Calculated density, density of states near the Fermi level and mean nearest-neighbour distance of crystals that contain cadmium

The table below lists the density, density of states near the Fermi level and mean nearest-neighbour distance of 12 crystals that contain cadmium, all calculated with PBEsol in Quantum ESPRESSO 7.5.

| crystal | density (g/cm³) | DOS within 0.2 eV of the Fermi level (states/eV per atom) | mean nearest-neighbour distance (Å) |
|---|---|---|---|
| Li2Cd2PN (R3m) | 5.1 | 0.06 | 2.33 |
| CdGeN2 (R3m) | 6.6 | 0.14 | 1.92 |
| CdPbS2 (P4/mmm) | 7.0 | 0.14 | 2.83 |
| Ba2CdHgO4 (P4/mmm) | 6.7 | 0.15 | 2.22 |
| Cd2Ge2I3N3 (R3) | 5.6 | 0.23 | 2.28 |
| Zn9Cd (Amm2) | 7.9 | 0.24 | 2.69 |
| Cd2TeS (R-3m) | 6.9 | 0.25 | 2.80 |
| LiCdAg2 (P4/mmm) | 8.4 | 0.31 | 2.74 |
| LiCdCu2 (P6_3/mmc) | 7.0 | 0.31 | 2.50 |
| Y2Cd3Pb3 (P-6m2) | 8.6 | 0.47 | 3.06 |
| CdCo2SiO6 (P-3m1) | 6.0 | 0.49 | 1.88 |
| CdRh (NiAs type) | 9.2 | 0.78 | 2.59 |

No crystal in the table exceeds the mean nearest-neighbour distance of Y2Cd3Pb3, which is 3.06 Å, and none falls below that of CdCo2SiO6, which is 1.88 Å. Crystals with a larger mean nearest-neighbour distance tend, on the whole, to have a higher density as well. Compare CdPbS2 with CdRh. The mean nearest-neighbour distance of CdPbS2 is larger (2.83 Å against 2.59 Å), while its density is lower (7.0 g/cm³ against 9.2 g/cm³). A further case runs against the trend. For Li2Cd2PN the mean nearest-neighbour distance is 2.33 Å and for CdGeN2 it is 1.92 Å, so Li2Cd2PN has the larger mean nearest-neighbour distance. Even so, the density of Li2Cd2PN, 5.1 g/cm³, is lower than the 6.6 g/cm³ of CdGeN2.